# Crystals of space group Cm, density and Debye temperature

I calculated the density and Debye temperature of 8 crystals of space group Cm with Stillinger-Weber in LAMMPS, and the table below lists the results.

| crystal | density (g/cm³) | elastic Debye temperature (K) |
|---|---|---|
| ZnHg3Se4 | 7.64 | 185.50 |
| ZnHg2SeS2 | 6.96 | 212.20 |
| Cd2Hg6SeS7 | 7.07 | 221.75 |
| Zn3HgTe2SeS | 6.08 | 232.19 |
| Cd3HgTeS3 | 5.87 | 249.95 |
| Zn5CdTe3Se3 | 5.56 | 256.22 |
| Zn10TeSe8S | 5.20 | 282.67 |
| Zn3Cd5S8 | 4.61 | 318.77 |

The density runs from 4.61 g/cm³ for Zn3Cd5S8 up to 7.64 g/cm³ for ZnHg3Se4. Where the density is higher, the Debye temperature is usually lower. The rule is not strict. Cd2Hg6SeS7 and ZnHg2SeS2 do not fit the trend: density 7.07 g/cm³ against 6.96 g/cm³, yet Debye temperature 221.75 K against 212.20 K, so the Debye temperature of Cd2Hg6SeS7 is higher.